Using the unnamed code at the r2SCAN level, the change in volume per atom, distance to the site's neighbours and maximum gap near the Fermi level were worked out for 10 point defects in crystals that contain aluminium, as the table shows.

| crystal | crystal structure | defect | change in volume (%) | mean distance to neighbours (Å) | max. gap near the Fermi level (eV) |
|---|---|---|---|---|---|
| Al2O3 | R-3c | Co-doped, cell of 70 atoms | 0.0 | 1.922 | 3.3 |
| CaAl2O4 | P2_1/m | Ti-doped, cell of 56 atoms | 1.3 | 1.996 | 3.6 |
| AlGa2N3 | Imm2 | 10% Sn | 3.2 | 2.103 | 2.5 |
| SrAl4O7 | C2/c | Pb-doped, cell of 48 atoms | 2.7 | 2.194 | 2.6 |
| AlAgO2 | R-3m | Cd-doped, cell of 28 atoms | 4.4 | 2.212 | 1.9 |
| Al4Ga3P7 | R3m | Cd-doped, cell of 42 atoms | 1.0 | 2.519 | 1.5 |
| Al4As3P | Amm2 | Hg-doped, cell of 64 atoms | 0.6 | 2.586 | 1.6 |
| AlIn6As7 | Cm | Cd-doped, cell of 28 atoms | −0.1 | 2.632 | 0.4 |
| AlAgHg2S4 | I-42m | Sb-doped, cell of 32 atoms | 2.2 | 2.673 | 1.0 |
| AlP | wurtzite | 6.25% Te | 2.1 | 2.675 | 2.2 |

- The maximum gap near the Fermi level and the distance to the site's neighbours tended to move in opposite directions in this table.
- The tendency did not hold for AlP with 6.25% Te and Cd-doped Al4Ga3P7. Although AlP with 6.25% Te had the larger maximum gap near the Fermi level, 2.2 eV against 1.5 eV, its distance to the site's neighbours was larger (2.675 Å against 2.519 Å).
- The 4 crystals that contain oxygen had a mean maximum gap near the Fermi level of 2.9 eV, the rest one of 1.5 eV.
- The largest maximum gap near the Fermi level belonged to Ti-doped CaAl2O4 (3.6 eV), the smallest to Cd-doped AlIn6As7 (0.4 eV).